### Minimum direct gap, electron affinity and ionisation energy of films that contain cadmium

The following table contains calculated values of the minimum direct gap, electron affinity and ionisation energy for 16 films that contain cadmium. The calculations were carried out in VASP 6.6.1 with PBEsol.

| crystal | crystal structure | film | minimum direct gap (eV) | electron affinity (eV) | ionisation energy (eV) |
|---|---|---|---|---|---|
| Cd3Br4F2(100) | I4/mmm | 15.8 Å | 1.766 | 5.3 | 7.06 |
| MgCdS2(11-20) | – | 8 Å, S at the surface | 2.391 | 3.9 | 6.30 |
| CdO(11-20) | wurtzite | 7.2 Å | 0.755 | 5.3 | 6.00 |
| CdSe(10-10) | wurtzite | 7.4 Å | 1.319 | 4.4 | 5.70 |
| AlCdAsSe(11-20) | R3m | 6.2 Å | 1.119 | 4.4 | 5.52 |
| CdHgTeS(11-20) | – | 9 Å, S at the surface | 0.558 | 4.9 | 5.43 |
| ZnCd2Te2S(11-20) | P3m1 | 8.6 Å | 1.480 | 3.9 | 5.41 |
| MgCd3O4(010) | Amm2 | 8.6 Å | 0.791 | 4.6 | 5.39 |
| Zn4CdTe5(11-20) | R3m | 8.7 Å | 1.707 | 3.5 | 5.22 |
| Cd4HgTe5(100) | I-4 | 10.3 Å | 1.004 | 4.2 | 5.15 |
| ZnCdHgTe3(100) | Imm2 | 4.5 Å | 1.575 | 3.6 | 5.15 |
| Mg2Cd3O5(001) | – | 12 Å, Mg at the surface | 1.372 | 4.4 | 4.99 |
| CdPbS2(11-20) | R-3m | 8.0 Å | 1.667 | 3.6 | 4.89 |
| CdPbTeSe(11-20) | P3m1 | 9.2 Å | 1.566 | 3.5 | 4.82 |
| BaCd2Sb2(10-11) | P-3m1 | 3.7 Å | 0.986 | 3.3 | 3.96 |
| Sr2Cd3O5(001) | – | 12 Å, Sr at the surface | 0.812 | 2.3 | 2.88 |

As a rule, the crystals with the larger electron affinity are also those with the higher ionisation energy. An exception is found in MgCd3O4(010) and MgCdS2(11-20): MgCd3O4(010) has the larger electron affinity of the two (4.6 eV against 3.9 eV), yet its ionisation energy is lower than that of MgCdS2(11-20) (5.39 eV against 6.30 eV). The lowest ionisation energy is obtained for Sr2Cd3O5(001), with 2.88 eV, and the highest for Cd3Br4F2(100), with 7.06 eV.